## Elastic constant C11, Young's modulus and elastic constant C13 for a set of crystals of space group R-3m

This table holds calculated elastic constant C11, Young's modulus and elastic constant C13 for 9 crystals of space group R-3m. The calculations used SevenNet-0 and were run in SevenNet.

\begin{tabular}{lrrr}
\hline
crystal & C11 (GPa) & Young's modulus (GPa) & C13 (GPa) \\
\hline
Ta8C5 & 398.3 & 252.5 & 224 \\
Zr2Hf3N5 & 393.2 & 256.0 & 223 \\
Al4CoNiRu2 & 275.9 & 137.0 & 149 \\
VNi4Si10 & 171.6 & 68.6 & 122 \\
NaAg4P2 & 96.0 & 31.2 & 33 \\
CuAsTe2 & 92.5 & 59.4 & 56 \\
Pb2SeS & 72.5 & 54.7 & 37 \\
Ca2Hg3Sn & 62.7 & 22.7 & 33 \\
ScAuTe2 & 41.1 & 32.2 & 41 \\
\hline
\end{tabular}

A higher elastic constant C13 tends to go with a higher Young's modulus. This is a tendency, not a strict rule. The tendency does not hold for Ta8C5 and Zr2Hf3N5. Here Ta8C5 has the higher elastic constant C13, 224 GPa against 223 GPa, but a lower Young's modulus, 252.5 GPa against 256.0 GPa.